**Computed outward shift of the neighbours, defect formation energy and maximum shift of a host atom, point defects in crystals that contain selenium**

Below are outward shift of the neighbours, defect formation energy and maximum shift of a host atom for 11 point defects in crystals that contain selenium. All values come from PBE+D3(BJ) calculations run in VASP.

```
crystal     crystal structure                                              defect  mean outward shift of neighbours (Å)  defect formation energy (eV)  max. shift of a host atom (Å)
ZrHf3Se8                P-3m1          Hf vacancy (site 2 of 2), cell of 35 atoms                                  -0.1                          7.27                          0.140
NbMoSe2S2                P3m1                  S-on-Mo antisite, cell of 24 atoms                                   0.1                          5.40                          0.117
W2Mo2Se3S5               P3m1           S vacancy (site 5 of 5), cell of 35 atoms                                   0.0                          3.59                          0.033
WMoSe4                  P-6m2         Se vacancy (next to 3 Mo), cell of 23 atoms                                   0.0                          3.15                          0.056
ZrHfSe4                 P-3m1          Se vacancy (site 1 of 4), cell of 35 atoms                                   0.3                          3.14                          0.328
ZrSnSe4                  P2/m                        Sn vacancy, cell of 23 atoms                                  -0.3                          3.13                          0.790
WSeS                       Pm          Se vacancy (site 4 of 4), cell of 23 atoms                                  -0.1                          2.95                          0.104
PtSe2               CdI2 type                 Se-on-Pt antisite, cell of 27 atoms                                   0.1                          2.20                          0.138
NbSnSe2S2                P3m1  Sn-on-Se antisite (next to 3 Nb), cell of 24 atoms                                   0.2                          1.44                          0.301
Sb2Se3                   Pnma   Se-on-Sb antisite (5-fold site), cell of 40 atoms                                   0.1                          0.99                          0.190
NbWSe2S2                P-6m2                  W-on-Nb antisite, cell of 24 atoms                                   0.0                          0.68                          0.066
```

At 7.27 eV, the defect formation energy of the Hf vacancy in ZrHf3Se8 is the highest in the table. At 0.68 eV, that of the W-on-Nb antisite in NbWSe2S2 is the lowest. Knowing the defect formation energy of a crystal in this table says little about its outward shift of the neighbours. The 3 crystals that contain zirconium have a mean defect formation energy of 4.51 eV, the others one of 2.55 eV. The Se vacancy in ZrHfSe4 and the Sn vacancy in ZrSnSe4 have nearly the same defect formation energy (3.14 eV and 3.13 eV) but clearly different outward shifts of the neighbours (0.3 Å and -0.3 Å).

The defects are neutral, and their energies are for atoms exchanged with the pure elements.